## Minimum direct gap, formation energy and mean nearest-neighbour distance for a set of crystals that contain carbon

The following 10 crystals that contain carbon were calculated with PBEsol in Quantum ESPRESSO 7.5, and the table gives their minimum direct gap, formation energy and mean nearest-neighbour distance. Unlike the other columns, the mean atomic mass is obtained from the formula and not computed.

| crystal | minimum direct gap (eV) | formation energy (eV/atom) | mean nearest-neighbour distance (Å) | mean atomic mass (u) |
|---|---|---|---|---|
| SrAgCO3F (P-6m2) | 1.8 | −1.86 | 1.790 | 39 |
| MgAg2C2O6 (R-3) | 1.6 | −1.35 | 1.558 | 33 |
| LiAgCO3 (Cc) | 2.4 | −1.34 | 1.553 | 29 |
| SiGe2CN4O2 (P1) | 3.9 | −0.73 | 1.580 | 27 |
| TiC (P6_3mc) | 0.5 | −0.49 | 2.023 | 30 |
| Sc4C3 (R-3m) | 0.2 | −0.34 | 2.177 | 31 |
| SiC (zinc blende) | 4.5 | −0.27 | 1.886 | 20 |
| Ti3SiC4 (P-43m) | 0.6 | −0.05 | 1.955 | 27 |
| ZrSnC2 (P-4m2) | 0.5 | 0.37 | 2.184 | 58 |
| LiInC (P6_3/mmc) | 0.3 | 0.67 | 2.381 | 45 |

The minimum direct gap ranges from 0.2 eV for Sc4C3 to 4.5 eV for SiC. A larger minimum direct gap mostly goes with a smaller mean nearest-neighbour distance in this set.

The tendency does not hold for SiC compared with MgAg2C2O6. With a larger minimum direct gap (4.5 eV, against 1.6 eV for MgAg2C2O6), SiC has a larger mean nearest-neighbour distance, 1.886 Å against 1.558 Å. The mean minimum direct gap is 3.0 eV over the 3 crystals that contain silicon and 1.0 eV over all other entries.